## Calculated volume per atom, density and minimum direct gap of crystals that contain aluminium

For 7 crystals that contain aluminium, the volume per atom, density and minimum direct gap given below were calculated with rev-vdW-DF2 using Quantum ESPRESSO 7.5.

| crystal | structure | volume per atom (Å³) | density (g/cm³) | minimum direct gap (eV) |
|---|---|---|---|---|
| AlPS4 | I222 | 24.26 | 2.124 | 2.41 |
| AlBN2 | Cmm2 | 11.80 | 2.316 | 2.45 |
| AlB7N8 | Amm2 | 9.41 | 2.368 | 2.98 |
| Al2SeS | P-3m1 | 23.53 | 2.911 | 2.28 |
| Al3B5As8 | Pmm2 | 21.11 | 3.611 | 0.93 |
| Al2TeSe | R3m | 28.27 | 3.825 | 1.16 |
| Al2TeSe | P3m1 | 28.19 | 3.836 | 1.23 |

Of all entries, the largest minimum direct gap belongs to AlB7N8 (2.98 eV) and the smallest minimum direct gap to Al3B5As8 (0.93 eV). As the minimum direct gap increases, the density tends to decrease. Take AlB7N8 and AlPS4. The minimum direct gap of AlB7N8 is larger, 2.98 eV against 2.41 eV, but its density, 2.368 g/cm³, is higher than that of AlPS4, 2.124 g/cm³.